## Formation energy, mean nearest-neighbour distance, maximum zone-centre phonon frequency without LO shift and minimum optical phonon frequency across crystals of four elements

Here we have 10 crystals of four elements, and for each one the table lists the formation energy, mean nearest-neighbour distance, maximum zone-centre phonon frequency without LO shift and minimum optical phonon frequency, all calculated with PET-MAD-S 1.6 in UPET.

```
crystal    structure  formation energy (eV/atom)  mean nearest-neighbour distance (Å)  max. phonon at Γ, no LO shift (cm⁻¹)  min. optical phonon at Γ (cm⁻¹)
Zr2TiMoN4       P2/m                     −1.5214                               2.1860                                559.71                           −187.4
HfBN2Cl        I-4m2                     −1.3849                               1.7880                               1707.03                            150.6
ZrSnSe2S2         Cm                     −1.0495                               2.6133                                320.71                             42.3
Al6GaAs6P         Cm                     −0.6055                               2.4353                                421.40                             71.7
Al3GaP2N6       P3m1                     −0.5273                               1.8623                                707.71                           −419.3
TiRuWC         P-6m2                     −0.4150                               2.2570                                667.21                             46.6
In5SbAs3P         Cm                     −0.3348                               2.6281                                302.88                             43.9
SrLi4TeC         R3m                     −0.3043                               2.4244                                513.34                             63.3
AlIn2SbN2       Imm2                     −0.1322                               2.1654                                626.76                             56.4
AlIn2AsN4      I-42m                     −0.1029                               1.9971                                641.61                           −121.3
```

Of all the crystals here, In5SbAs3P gives the largest mean nearest-neighbour distance, 2.6281 Å, and HfBN2Cl the smallest mean nearest-neighbour distance, 1.7880 Å. Most of the time, the crystal with the higher maximum zone-centre phonon frequency without LO shift is the one with the smaller mean nearest-neighbour distance. One exception is TiRuWC against AlIn2SbN2: TiRuWC has the higher maximum zone-centre phonon frequency without LO shift (667.21 cm⁻¹ against 626.76 cm⁻¹), yet its mean nearest-neighbour distance is larger, 2.2570 Å against 2.1654 Å. If a phonon frequency in the table has a minus sign, that's the convention for an imaginary frequency. And an imaginary frequency is the sign that the crystal isn't stable in this form. These are calculations, so they do not show whether every crystal here can be made. A few exist only on paper.